For 6 crystals of space group P-4m2 that contain tin, the band gaps given here were computed at the LDA level using Quantum ESPRESSO. Before these calculations, all structures were relaxed with r2SCAN. The mean atomic mass requires no calculation beyond the chemical formula of each crystal.

\begin{tabular}{lrr}
\hline
crystal & band gap (eV) & mean atomic mass (u) \\
\hline
ZnSnSb2 & 0.00 & 106.90 \\
ZnSnAs2 & 0.00 & 83.48 \\
SiGe2Sn & 0.00 & 73.01 \\
Hf3SnO8 & 2.60 & 65.18 \\
ZnSnP2 & 0.40 & 61.51 \\
Si7Sn & 0.20 & 39.41 \\
\hline
\end{tabular}

The band gaps and mean atomic masses broadly run against each other: where the band gap is larger, the mean atomic mass is mostly lower. One departure concerns Hf3SnO8 and Si7Sn. The band gap is 2.60 eV for Hf3SnO8 and 0.20 eV for Si7Sn, while the mean atomic mass is 65.18 u and 39.41 u respectively, so the mean atomic mass of Hf3SnO8 is higher despite the larger band gap.

Band gaps calculated with LDA are usually smaller than measured ones.